Listed are 13 crystals that contain scandium together with their band gaps. The values were calculated in VASP 6.6.1 with HSEsol. The calculations start from structures that had already been relaxed at the PBEsol level. The column giving the mean atomic mass follows from the formula and therefore carries no computational uncertainty.

```
crystal      structure  band gap (eV)  mean atomic mass (u)
ScGaIn2O6        P-6m2           3.40                 44.03
ScAlGaInSe6         R3           1.54                 73.03
ScAl2InO6           Cm           5.15                 30.97
ScIn3Si4O14         C2           4.96                 32.99
LaScO3            Pnma           5.84                 46.37
Sc2O3              R3m           4.55                 27.58
Sc2GaBiO6           Cm           3.10                 46.46
Sc2AlN3           Immm           1.47                 26.49
YScO3             Pnma           6.31                 36.37
ScNbO4            P2/c           5.12                 33.64
Sc2GaInSe6          R3           1.08                 74.83
Sc2GaN3           Immm           1.91                 33.61
ScTaO4            C2/c           5.28                 48.32
```

Comparing the mean atomic mass with the band gap across the table reveals no evident trend.